# Calculated densities of states near the Fermi level of crystals that contain sulfur

For 21 crystals that contain sulfur, the densities of states near the Fermi level given here were calculated with LDA, using GPAW with local orbitals. The calculations start from structures that had already been relaxed at the PBE+D3(BJ) level. The mean atomic mass in the table is not a result of the calculations but follows directly from the chemical formula.

```
crystal    structure  mean atomic mass (u)  DOS within 0.2 eV of the Fermi level (states/eV per atom)
HfSnS4          C2/m                 70.91                                                      0.120
TiSnSeS3          Pm                 56.95                                                      0.261
ReWTeS3         P3m1                 98.97                                                      0.344
HfNbS4          P2/m                 66.61                                                      0.389
VMoTe2S2        P3m1                 77.70                                                      0.429
VWTe2S2         P3m1                 92.35                                                      0.435
ReWTe2S2          Pm                114.89                                                      0.437
ReWS4          P-6m2                 83.05                                                      0.568
NbWTe2S2       P-6m2                 99.34                                                      0.655
VS2        CdI2 type                 38.35                                                      0.690
TaBiSe2S2       P3m1                102.00                                                      0.711
NbReS4         P-6m2                 67.89                                                      0.717
Re2Se3S         P3m1                106.90                                                      0.720
NbWTeS3         P3m1                 83.42                                                      0.750
TaS2        P6_3/mmc                 81.69                                                      0.758
VReS4          P-6m2                 60.90                                                      0.836
ReSeS          P-6m2                 99.08                                                      0.850
NbSeS          P-3m1                 67.98                                                      0.890
Nb2Se3S         P3m1                 75.80                                                      0.915
Nb2TeS3         P3m1                 68.27                                                      0.940
NbInS4         P-6m2                 55.99                                                      0.949
```

The highest density of states near the Fermi level in the table belongs to NbInS4 (0.949 states/eV per atom), the lowest to HfSnS4 (0.120 states/eV per atom). For this set of crystals, knowing the density of states near the Fermi level gives little indication of the mean atomic mass. The density of states near the Fermi level hardly distinguishes NbReS4 (0.717 states/eV per atom) from Re2Se3S (0.720 states/eV per atom), whereas the mean atomic mass does, being 67.89 u for the former and 106.90 u for the latter.